Calculated quantities: maximum atomic spin moment and density of states near the Fermi level. Set: 7 films that contain strontium. Method: r2SCAN. Program: unnamed code.

| crystal | crystal structure | film | max. spin moment of an atom (μB) | DOS within 0.2 eV of the Fermi level (states/eV per atom) |
|---|---|---|---|---|
| Sr2CrO4(001) | I4/mmm | 6.3 Å | 1.643 | 0.45 |
| Sr2VO4(001) | I4/mmm | 6.3 Å | 0.772 | 0.37 |
| Sr3MnN3(0001) | P6_3/m | 10.4 Å | 1.727 | 0.33 |
| Sr2CoCu2S2O2(100) | I4/mmm | 3.8 Å | 2.284 | 0.18 |
| Sr2Fe2Se2OF2(100) | I4/mmm | 8.0 Å | 3.555 | 0.14 |
| Sr2FeO3(001) | Immm | 12.4 Å | 3.455 | 0.12 |
| Sr2FeCuSO3(100) | P4/nmm | 5.8 Å | 3.898 | 0.08 |

Maximum atomic spin moment ranges from 0.772 μB for Sr2VO4(001) to 3.898 μB for Sr2FeCuSO3(100). In general, where the maximum atomic spin moment is larger, the density of states near the Fermi level is lower. Sr2CrO4(001) and Sr2VO4(001) deviate from this tendency. Sr2CrO4(001) has the larger maximum atomic spin moment of the two (1.643 μB against 0.772 μB), yet its density of states near the Fermi level is higher than that of Sr2VO4(001) (0.45 states/eV per atom against 0.37 states/eV per atom). For the subset of 3 crystals that contain iron, the average maximum atomic spin moment is 3.636 μB. The complementary subset averages 1.607 μB.